# Computed electron affinity and minimum direct gap of sheets that contain sulfur

The electron affinity and minimum direct gap shown here for 7 sheets that contain sulfur come from LDA calculations run in SIESTA 5.4.2. The crystal structures had been relaxed with PBE+D3(BJ) before these calculations.

```
crystal            form  electron affinity (eV)  minimum direct gap (eV)
MoSeS          4 layers                   4.111                      1.6
Al2SeS     single layer                   4.023                      2.6
ZrS2       single layer                   5.497                      1.5
MgAu2SiS4  single layer                   3.696                      1.9
MoS2           4 layers                   4.636                      1.7
SnS2           3 layers                   5.457                      1.6
Pd3P2S8        2 layers                   4.758                      1.7
```

The largest electron affinity in the table belongs to ZrS2 (5.497 eV), the smallest to MgAu2SiS4 (3.696 eV). As a rule, a larger minimum direct gap goes with a smaller electron affinity in this table, though not in every case. Against the tendency, Pd3P2S8 has a larger minimum direct gap than MoSeS (1.7 eV against 1.6 eV) and still an electron affinity that is larger, 4.758 eV against 4.111 eV.